The table lists the ionisation energy, minimum direct gap and electron affinity of 9 films with (11-20) faces. All values were calculated with HSEsol in VASP 6.6.1. These calculations start from structures relaxed with PBEsol.

```
crystal           crystal structure             film  ionisation energy (eV)  minimum direct gap (eV)  electron affinity (eV)
KBrO3(11-20)                    R3m           11.8 Å                   7.616                     5.49                   2.129
CdO(11-20)                 wurtzite            7.2 Å                   6.936                     1.89                   5.073
Zn3SeS2(11-20)                  R3m            7.7 Å                   6.731                     3.54                   3.194
Zn2SeS(11-20)                   R3m            7.8 Å                   6.577                     3.27                   3.306
ZnCdHgTe3(11-20)               P3m1            6.7 Å                   5.643                     2.00                   3.646
Ga3SbAs2(11-20)                P3m1            8.3 Å                   5.258                     1.71                   3.863
Ge(11-20)                  P6_3/mmc  8.0 Å, H-capped                   5.099                     2.32                   3.061
Si3Sn(11-20)                    R3m  8.1 Å, H-capped                   5.081                     1.72                   3.365
Mg3P2(11-20)                  P-3m1            8.3 Å                   4.754                     1.57                   3.183
```

The minimum direct gap is largest for KBrO3(11-20), with 5.49 eV. It is smallest for Mg3P2(11-20), with 1.57 eV. As a tendency, the ionisation energy is higher in crystals whose minimum direct gap is larger. This does not hold for every pair. The tendency fails for Zn2SeS(11-20) and CdO(11-20). Of the two, Zn2SeS(11-20) has the larger minimum direct gap, with 3.27 eV against 1.89 eV. But the ionisation energy of Zn2SeS(11-20) is lower: 6.577 eV against 6.936 eV.